Calculated outward shift of the neighbours, maximum shift of a host atom and defect formation energy of point defects in crystals that contain hafnium

The following table gives the outward shift of the neighbours, maximum shift of a host atom and defect formation energy of 19 point defects in crystals that contain hafnium, as calculated in VASP with PBE+D3(BJ).

| crystal | crystal structure | defect | mean outward shift of neighbours (Å) | max. shift of a host atom (Å) | defect formation energy (eV) |
|---|---|---|---|---|---|
| HfPtS4 | C2/m | Hf vacancy, cell of 35 atoms | -0.4 | 0.78 | 6.847 |
| Hf2Pt2SeS7 | Cm | S vacancy (site 3 of 7), cell of 23 atoms | 0.2 | 0.65 | 1.938 |
| HfSe2 | CdI2 type | Se vacancy, −0.5% biaxial strain in the (0001) plane, cell of 26 atoms | 0.3 | 0.30 | 3.494 |
| HfTiPtSe6 | P3m1 | Ti vacancy, cell of 35 atoms | 0.0 | 0.18 | 5.220 |
| ZrHfSe4 | P-3m1 | Zr vacancy, cell of 35 atoms | -0.1 | 0.14 | 7.391 |
| HfTi4Se10 | P-3m1 | Ti vacancy (site 2 of 2), cell of 44 atoms | -0.1 | 0.13 | 5.866 |
| HfTiSe4 | P-3m1 | Ti vacancy, cell of 23 atoms | 0.0 | 0.09 | 5.783 |
| ZrHfSnSe6 | P3m1 | Se vacancy (site 5 of 6), cell of 35 atoms | 0.1 | 0.08 | 3.450 |
| ZrHfSeS3 | P3m1 | S vacancy (site 1 of 3), cell of 23 atoms | 0.1 | 0.07 | 4.360 |
| Hf2TiSe6 | P-3m1 | Ti-on-Hf antisite, cell of 36 atoms | -0.1 | 0.07 | 0.725 |
| HfSnSe4 | P-3m1 | Se vacancy (next to 3 Hf), cell of 23 atoms | 0.1 | 0.07 | 3.818 |
| HfPtSnSe6 | P3m1 | Se vacancy (site 4 of 6), cell of 35 atoms | 0.1 | 0.07 | 3.889 |
| Hf3Se2S4 | P-3m1 | S vacancy (site 2 of 2), cell of 35 atoms | 0.1 | 0.06 | 4.319 |
| Hf3NbS8 | P2/m | Nb-on-Hf antisite (site 1 of 3), cell of 24 atoms | 0.0 | 0.04 | 1.967 |
| HfTiSe2S2 | Pm | Se-on-S antisite (next to 2 Hf and 1 Ti), cell of 24 atoms | 0.0 | 0.04 | 0.551 |
| ZrHfSe3S | P3m1 | Se-on-S antisite, +0.75% biaxial strain in the (0001) plane, cell of 24 atoms | 0.0 | 0.04 | 0.488 |
| HfSnSe2S2 | P3m1 | Se-on-S antisite (next to 3 Sn), cell of 24 atoms | 0.0 | 0.03 | 0.244 |
| ZrHfTe2Se2 | P2/m | Zr-on-Hf antisite, cell of 24 atoms | 0.0 | 0.02 | -0.090 |
| Zr2Hf2SnS10 | P-3m1 | Zr-on-Hf antisite, cell of 45 atoms | 0.0 | 0.02 | 0.102 |

The S vacancy in Hf2Pt2SeS7 and the Nb-on-Hf antisite in Hf3NbS8 have nearly the same defect formation energy (1.938 eV and 1.967 eV), yet their values of maximum shift of a host atom differ clearly: 0.65 Å and 0.04 Å. In most cases, a higher defect formation energy goes together with a larger maximum shift of a host atom. Comparing the S vacancy in ZrHfSeS3 with the S vacancy in Hf2Pt2SeS7 shows an exception. The defect formation energy of the S vacancy in ZrHfSeS3 is higher (4.360 eV against 1.938 eV), while its maximum shift of a host atom is smaller (0.07 Å against 0.65 Å). Splitting the table by whether the crystals contain platinum gives 4 crystals with a mean maximum shift of a host atom of 0.42 Å, and a mean of 0.08 Å for the rest.

Each defect is neutral, and the pure elements serve as the source and sink for the atoms exchanged.